## Calculated density, mean nearest-neighbour distance and formation energy for crystals of space group Pmm2 that contain tin

Here we have 9 crystals of space group Pmm2 that contain tin, and the table gives their density, mean nearest-neighbour distance and formation energy as we calculate them with PBEsol in the unnamed code. We don't compute the mean atomic mass. It follows directly from the chemical formula. These results leave open whether every crystal in the list can be made, and some of them exist only on paper.

```
crystal      density (g/cm³)  mean nearest-neighbour distance (Å)  formation energy (eV/atom)  mean atomic mass (u)
Au6GeSn               15.957                               2.8673                     -0.0226                   172
CuAu5Sn2              14.787                               2.7779                     -0.0624                   161
InAu2Pd3Sn2           12.440                               2.8039                     -0.3032                   133
Co5CuSn2               9.850                               2.5032                      0.0672                    74
Zn3CdAg3Sn             8.740                               2.7265                      0.0310                    94
ZnCdSn2O4              6.664                               2.1413                     -1.1338                    60
Ge2SnPb                6.508                               2.6160                      0.1845                   118
NbGe2Sn                6.188                               2.6231                      0.4149                    89
NbSn2SbO6              6.123                               2.0294                     -1.5166                    55
```

- If we scan the mean nearest-neighbour distance column, Au6GeSn comes out on top and NbSn2SbO6 ends up at the bottom.
- Mean nearest-neighbour distance and mean atomic mass tend to move together here: a larger mean nearest-neighbour distance usually comes with a higher mean atomic mass.
- One exception shows up with InAu2Pd3Sn2 and CuAu5Sn2: InAu2Pd3Sn2 has the larger mean nearest-neighbour distance (2.8039 Å against 2.7779 Å), and still its mean atomic mass is lower, 133 u against 161 u.